Electron affinity, band gap and ionisation energy of films with (010) faces

Table below has 6 films with (010) faces. Columns: electron affinity, band gap and ionisation energy. All values calculated with HSE06@PBE in GPAW 26.7.0. Geometry came from an earlier relaxation with PBEsol, not with the method used here.

\begin{tabular}{lrrrrr}
\hline
crystal & crystal structure & film & electron affinity (eV) & band gap (eV) & ionisation energy (eV) \\
\hline
AlBN2(010) & Pmc2\_1 & 15.0 Å & 2.9 & 3.27 & 6.127 \\
SnSiO4(010) & Cmmm & 16.1 Å & 5.2 & 3.23 & 8.445 \\
SrCl2(010) & Pnnm & 16.6 Å & 2.2 & 6.42 & 8.572 \\
GeSnO4(010) & P2\_1/c & 9.8 Å & 6.2 & 2.78 & 8.999 \\
MgZnO2(010) & Cm & 4.9 Å & 3.2 & 3.87 & 7.052 \\
AlGaBP3(010) & Imm2 & 7.2 Å & 4.5 & 0.97 & 5.427 \\
\hline
\end{tabular}

Largest value of band gap is for SrCl2(010) (6.42 eV). Smallest is for AlGaBP3(010) (0.97 eV). Crystals with a larger band gap mostly have a smaller electron affinity. Not without exceptions. SnSiO4(010) and AlGaBP3(010) go against this. Band gap: 3.23 eV for SnSiO4(010), 0.97 eV for AlGaBP3(010). Electron affinity: 5.2 eV for SnSiO4(010), 4.5 eV for AlGaBP3(010). So SnSiO4(010) has the larger band gap but the larger electron affinity. Band gap is almost equal for AlBN2(010) and SnSiO4(010), at 3.27 eV and 3.23 eV. But electron affinity is 2.9 eV for AlBN2(010) and 5.2 eV for SnSiO4(010).